**Crystals of space group Fm-3m that contain oxygen: computed maximum atomic spin moments**

The table below lists the maximum atomic spin moments of 8 crystals of space group Fm-3m that contain oxygen, calculated with WC in Quantum ESPRESSO. All structures were relaxed with r2SCAN before these calculations were carried out. The column with the mean atomic mass is derived from the formula, not from the calculated results.

```
crystal    max. spin moment of an atom (μB)  mean atomic mass (u)
NiWPb2O6                               1.60                 75.29
Ba2WMoO6                               0.86                 65.04
Ba2MnWO6                               4.08                 60.94
Ba2MnTeO6                              4.07                 55.32
Ba2CoMoO6                              2.57                 52.55
Ba2FeMoO6                              3.55                 52.24
Ba2MnMoO6                              3.95                 52.15
Sr2TiRuO6                              1.05                 42.02
```

In terms of maximum atomic spin moment, Ba2MnWO6 comes out on top with 4.08 μB, and Ba2WMoO6 at the bottom with 0.86 μB. The values of maximum atomic spin moment show no clear dependence on mean atomic mass here. Similar mean atomic mass does not mean similar maximum atomic spin moment here: Ba2CoMoO6 and Ba2MnMoO6 are at 52.55 u and 52.15 u in mean atomic mass, but at 2.57 μB and 3.95 μB in maximum atomic spin moment.

Not all of these crystals are necessarily accessible in practice. Such calculations cannot show this, and some of the structures are hypothetical.